Calculated values of maximum atomic spin moment and maximum gap near the Fermi level for 7 point defects in crystals that contain oxygen follow. Method: r2SCAN+rVV10, program: the unnamed code. Geometry relaxation was done separately, with r2SCAN.

```
crystal    crystal structure                                      defect  max. spin moment of an atom (μB)  max. gap near the Fermi level (eV)
CaV2O5                  Pmmn                  In-doped, cell of 32 atoms                              0.78                               0.783
Mg2HfGeO6                 R3  Mg vacancy (site 2 of 2), cell of 39 atoms                              0.34                               4.450
ZrO2                  Pca2_1                Zr vacancy, cell of 23 atoms                              0.88                               2.900
GeNi2O4               spinel                  Pd-doped, cell of 28 atoms                              1.68                               0.856
Y2TaNbO8                  C2                  Br-doped, cell of 24 atoms                              0.36                               2.998
BaGeB2O6                 R-3                  Al-doped, cell of 70 atoms                              0.08                               4.579
LiSiBO4                  I-4                  Zn-doped, cell of 35 atoms                              0.14                               6.055
```

Of all entries, Zn-doped LiSiBO4 reaches the largest maximum gap near the Fermi level (6.055 eV), while In-doped CaV2O5 has the smallest (0.783 eV). As a rule, the entries with larger maximum atomic spin moments show smaller maximum gaps near the Fermi level. Compare the Zr vacancy in ZrO2 with In-doped CaV2O5: maximum atomic spin moment 0.88 μB and 0.78 μB, maximum gap near the Fermi level 2.900 eV and 0.783 eV. Here the larger maximum atomic spin moment comes with the larger maximum gap near the Fermi level.